I have now computed formation energy and net spin moment per atom for 8 crystals that contain manganese with OFR2, running VASP, and the results are collected in the following table. The mean atomic mass column is taken from the formulas and not from any of the runs.

| crystal | structure | mean atomic mass (u) | formation energy (eV/atom) | net moment per atom (μB) |
|---|---|---|---|---|
| MnFe | CsCl type | 55 | 0.085 | 1.54 |
| MnFe3 | Fm-3m | 56 | 0.056 | 1.83 |
| MnInCo2 | Heusler | 72 | 0.010 | 1.12 |
| MnAu2Sn | Heusler | 142 | -0.027 | 1.06 |
| MnNi6Sn | Fm-3m | 66 | -0.118 | 0.68 |
| MnCo2Sn | Heusler | 73 | -0.155 | 1.26 |
| MnPt2Sn | Heusler | 141 | -0.374 | 1.04 |
| MnPd2Sn | Heusler | 97 | -0.413 | 1.05 |

Of the crystals in the table, MnFe3 has the largest net spin moment per atom (1.83 μB) and MnNi6Sn the smallest net spin moment per atom (0.68 μB). As far as I can see, the net spin moment per atom tends to follow the formation energy: where the formation energy is higher, the net spin moment per atom is usually larger too.

I note an exception in MnAu2Sn compared with MnCo2Sn: its formation energy is higher (-0.027 eV/atom versus -0.155 eV/atom), while its net spin moment per atom is smaller (1.06 μB versus 1.26 μB). The mean net spin moment per atom differs between the two groups, at 1.02 μB for the 5 crystals that contain tin and 1.50 μB for all others.